The following table gathers 8 zinc-doped crystals, together with their distance to the site's neighbours, substitution energy and change in volume per atom as calculated at the PET-OMat-S level in UPET.

```
crystal	crystal structure	defect	mean distance to neighbours (Å)	substitution energy (eV)	change in volume (%)
Ti3In	P6_3/mmc	Zn-doped, cell of 24 atoms	2.8985	0.25	-1.62
InSb	Cmcm	Zn-doped, cell of 24 atoms	3.1180	0.39	-1.30
Ti3Al	P6_3/mmc	Zn-doped, cell of 24 atoms	2.8623	0.63	-0.38
AlGa5As6	P3m1	Zn-doped, cell of 48 atoms	2.4584	0.38	-0.20
Ge	P4_32_12	Zn-doped, cell of 48 atoms	2.5084	0.79	0.16
AlFe3	Fm-3m	Zn-doped, cell of 32 atoms	2.4811	1.02	0.27
NbAlO4	Pbcn	Zn-doped, cell of 48 atoms	2.0744	5.49	1.40
CoNiSi4	P4/mmm	Zn-doped, cell of 24 atoms	2.4658	3.26	3.75
```

There is a general tendency in the table for the change in volume per atom to increase as the substitution energy increases. Contrary to this tendency, Zn-doped InSb has a higher substitution energy than Zn-doped AlGa5As6 (0.39 eV against 0.38 eV), while its change in volume per atom is smaller (−1.30 % against −0.20 %). The change in volume per atom ranges from −1.62 % for Zn-doped Ti3In up to 3.75 % for Zn-doped CoNiSi4. The defect energies are for neutral defects, with atoms exchanged with the pure elements.